Table of formation energy and band gap for crystals that contain scandium

Here are the formation energy and band gap of 9 crystals that contain scandium, as obtained from PBE calculations with SIESTA 5.4.2. Unlike the other columns, the mean atomic mass comes from the formula, not from the calculations. Band gaps calculated with PBE are usually smaller than measured ones. Calculations of this kind do not show whether all of these crystals can be made, and some of them exist only on paper.

```
crystal,mean atomic mass (u),formation energy (eV/atom),band gap (eV)
Sc2GaN3 (Immm),33.6,-1.44,0.85
Sc4Al2CuIr (R-3m),61.2,-0.54,0.00
YSc4N5 (R-3m),33.9,-2.08,0.00
LaScSi2Ge2 (P2),64.2,-0.44,0.00
ScV2BrN2 (P-6m2),42.5,-1.06,0.00
Sc3AlN4 (Pm-3m),27.2,-1.89,0.41
ScNb3Al12 (P4mm),40.5,-0.37,0.00
ScAl3N4 (Cc),22.7,-1.56,3.69
Lu2ScCd9 (P-3m1),117.2,-0.21,0.00
```

The extremes of the formation energy are Lu2ScCd9 at −0.21 eV/atom and YSc4N5 at −2.08 eV/atom. There is a tendency for the mean atomic mass to be higher where the formation energy is higher. Compare ScNb3Al12 with Sc4Al2CuIr: at −0.37 eV/atom against −0.54 eV/atom, the formation energy of ScNb3Al12 is higher, while its mean atomic mass of 40.5 u is lower than the 61.2 u of Sc4Al2CuIr. The same happens with ScAl3N4 and YSc4N5. Although ScAl3N4 has the higher formation energy, −1.56 eV/atom against −2.08 eV/atom, its mean atomic mass of 22.7 u is lower than that of YSc4N5, which is 33.9 u.